### Data for crystals that contain zinc: refractive index, band gap, density and maximum zone-centre phonon frequency without LO shift

The table below lists the refractive index, band gap, density and maximum zone-centre phonon frequency without LO shift of 6 crystals that contain zinc, as calculated with r2SCAN in the unnamed plane-wave code.

| crystal | structure | long-wavelength refractive index | band gap (eV) | density (g/cm³) | max. phonon at Γ, no LO shift (cm⁻¹) |
|---|---|---|---|---|---|
| ZnSe | R3m | 2.514 | 1.9 | 5.269 | 241.1 |
| Zn2AlAgSe4 | I-42m | 2.519 | 1.7 | 5.101 | 360.8 |
| Zn8Se3S5 | P3m1 | 2.404 | 2.0 | 4.607 | 336.9 |
| NaZn2AlTe4 | I-42m | 2.564 | 1.7 | 4.590 | 312.0 |
| Ca2ZnN2 | I4/mmm | 2.394 | 1.0 | 3.614 | 688.5 |
| K4ZnP2 | R-3m | 2.059 | 1.3 | 1.971 | 418.7 |

As a rule, the crystals with the higher density are also those with the larger band gap. This does not hold for ZnSe and Zn8Se3S5. The density of ZnSe is higher (5.269 g/cm³ against 4.607 g/cm³), but its band gap is smaller (1.9 eV against 2.0 eV). In this set, the density is highest for ZnSe and lowest for K4ZnP2, with values of 5.269 g/cm³ and 1.971 g/cm³.